Calculated band gap and effective hole mass of crystals that contain barium

Below are the band gap and effective hole mass of 10 crystals that contain barium. The values come from WC calculations done in FLEUR MaX-R8.1, not from measurement. All structures were first relaxed with PBEsol and then used as they were. Unlike the other columns, the mean atomic mass is simply worked out from the formula.

```
crystal    structure  band gap (eV)  hole mass (mₑ)  mean atomic mass (u)
Ba2RuH6        Fm-3m            1.8           4.740                 42.42
BaTi2SnO6       Amm2            1.2           0.998                 44.78
BaO2          I4/mmm            2.1           2.772                 56.44
BaCl2       fluorite            5.6           1.155                 69.41
BaCuSeF       P4/nmm            1.3           0.649                 74.71
BaHfS3          P3m1            1.4           0.856                 82.40
BaS        rock salt            2.0           0.550                 84.70
BaCuTeF       P4/nmm            0.8           0.474                 86.87
BaAgTeF       P4/nmm            1.6           0.448                 97.95
Ba2TeS        P4/mmm            1.6           0.380                108.58
```

In most cases, the crystal with the larger effective hole mass has the lower mean atomic mass. Against the tendency, the mean atomic mass of BaO2 is higher than that of BaTi2SnO6 (56.44 u against 44.78 u), even though BaO2 has the larger effective hole mass (2.772 mₑ against 0.998 mₑ). The 3 crystals that contain tellurium have a mean effective hole mass of 0.434 mₑ, the others one of 1.674 mₑ. Band gaps calculated with WC are usually smaller than measured ones.